Computed mean nearest-neighbour distance, density and band gap for a set of crystals of three elements

For 6 crystals of three elements, the mean nearest-neighbour distance, density and band gap were computed with PBE+D3(BJ)+SOC. The program used was SIESTA 5.4.2. The table summarises the results. Unlike the other columns, the mean atomic mass does not come from the calculations but from the formula of each crystal.

\begin{tabular}{lrrrrr}
\hline
crystal & structure & mean nearest-neighbour distance (Å) & mean atomic mass (u) & density (g/cm³) & band gap (eV) \\
\hline
Li5BiO & F-43m & 2.135 & 37.10 & 3.71 & 0.0 \\
Be4TeSe3 & P-43m & 2.257 & 50.07 & 4.61 & 2.0 \\
Be2TeSe & P-4m2 & 2.280 & 56.15 & 4.91 & 1.9 \\
Be4Te3Se & P-43m & 2.303 & 62.23 & 5.15 & 2.0 \\
KNaSe & half-Heusler & 3.120 & 47.02 & 2.50 & 2.1 \\
RbNaSe & half-Heusler & 3.224 & 62.48 & 3.02 & 1.9 \\
\hline
\end{tabular}

- The table suggests a connection between mean atomic mass and mean nearest-neighbour distance. Crystals with a higher mean atomic mass usually show a larger mean nearest-neighbour distance as well.
- The tendency does not hold for every pair. Compare Be2TeSe and KNaSe: Be2TeSe has the higher mean atomic mass (56.15 u against 47.02 u), while its mean nearest-neighbour distance is smaller (2.280 Å against 3.120 Å).
- Of the crystals in the table, RbNaSe has the largest mean nearest-neighbour distance, 3.224 Å, and Li5BiO has the smallest, 2.135 Å.